For 11 crystals that contain barium, the following table gives the minimum direct gap, density and volume per atom as calculated with PBEsol in VASP 6.6.1.

```
crystal,structure,minimum direct gap (eV),density (g/cm³),volume per atom (Å³)
Ba2HfGeO6,P4/mmm,2.0,7.86,13.1
BaHfAl2O6,Imm2,3.8,7.16,10.8
BaCu2Se2,I4/mmm,0.3,6.81,20.6
BaZrTiSnO6,P4mm,1.9,5.96,13.7
BaPbS2,R-3m,1.7,5.87,28.9
BaZnTeSe,R3m,1.0,5.84,29.1
BaSc2SnO6,R32,1.3,5.53,13.3
Ba2Zr2Ti3O12,R-3,3.0,5.51,12.6
Ba3P2O8,R-3m,5.2,5.26,14.6
BaSrMgO3,Imm2,1.5,5.05,16.3
BaMg2As2,I4/mmm,0.9,4.45,25.1
```

The volume per atom ranges from 10.8 Å³ for BaHfAl2O6 to 29.1 Å³ for BaZnTeSe. Where the minimum direct gap is larger, the volume per atom is mostly smaller. Compared with Ba2HfGeO6, Ba3P2O8 has a larger minimum direct gap, 5.2 eV against 2.0 eV, but a volume per atom that is larger, 14.6 Å³ against 13.1 Å³. Likewise, BaPbS2 has a larger minimum direct gap than BaCu2Se2 (1.7 eV versus 0.3 eV) and still has a volume per atom that is larger, with 28.9 Å³ against 20.6 Å³. The mean volume per atom is 13.5 Å³ among the 7 crystals that contain oxygen and 25.9 Å³ among the others.

Calculations of this kind do not show whether all of these crystals can be made, and some of them exist only on paper.